### Computed formation energy and density of states near the Fermi level for a set of crystals that contain aluminium

Below are 8 crystals that contain aluminium. For each one, VASP calculations at the N12 level give the formation energy and density of states near the Fermi level shown.

```
crystal,structure,formation energy (eV/atom),DOS within 0.2 eV of the Fermi level (states/eV per atom)
Ti5Al4Cu,P4/mmm,-0.339,0.86
Al5CoRu4,P4/mmm,-0.663,0.74
Sc3Al3Ga2Ru,P-62m,-0.714,0.55
Al4Ni5Cu,P4/mmm,-0.601,0.44
Sc3Al3Ga2Ir,P-62m,-0.849,0.38
Sc3Al3Ga2Ni,P-62m,-0.747,0.31
Sc3Al3Ga2Pt,P-62m,-0.896,0.27
Al4CuIr5,P4/mmm,-0.752,0.25
```

You can see a tendency for the density of states near the Fermi level to be higher where the formation energy is higher. Al4Ni5Cu and Al5CoRu4 go against the tendency. The formation energy of Al4Ni5Cu is higher (−0.601 eV/atom, compared with −0.663 eV/atom), and still its density of states near the Fermi level is lower: 0.44 states/eV per atom compared with 0.74 states/eV per atom.

The formation energy ranges from −0.896 eV/atom for Sc3Al3Ga2Pt up to −0.339 eV/atom for Ti5Al4Cu. The 4 crystals that contain gallium have a mean formation energy of −0.801 eV/atom. The others average −0.589 eV/atom. These calculations do not tell us whether all of these crystals can be made. Some of them exist only on paper.